# A computational survey of Young's modulus, band gap, Poisson's ratio and bulk modulus in crystals of space group Fm-3m that contain antimony

Using Quantum ESPRESSO at the PBEsol level, we have calculated the Young's modulus, band gap, Poisson's ratio and bulk modulus of 7 crystals of space group Fm-3m that contain antimony. The results are collected in the table below.

| crystal | Young's modulus (GPa) | band gap (eV) | Poisson's ratio | bulk modulus (GPa) |
|---|---|---|---|---|
| CsRbSb2O6 | 231.1 | 0.00 | 0.1899 | 124.2 |
| Sr6BiSbN2 | 95.9 | 0.19 | 0.1750 | 49.2 |
| Ca6Sb2AsN | 81.6 | 0.55 | 0.2210 | 48.8 |
| Li3Sb | 65.7 | 0.72 | 0.1778 | 34.0 |
| Na3Sb | 30.4 | 0.49 | 0.2789 | 22.9 |
| NaSbF6 | 23.2 | 4.97 | 0.3195 | 21.4 |
| K3Sb | 20.3 | 0.88 | 0.2802 | 15.4 |

In broad terms, the Young's modulus tends to be lower where the band gap is larger. One exception is Ca6Sb2AsN relative to Na3Sb. The band gap is 0.55 eV for Ca6Sb2AsN and 0.49 eV for Na3Sb, but the Young's modulus of Ca6Sb2AsN, 81.6 GPa, is higher than the 30.4 GPa of Na3Sb.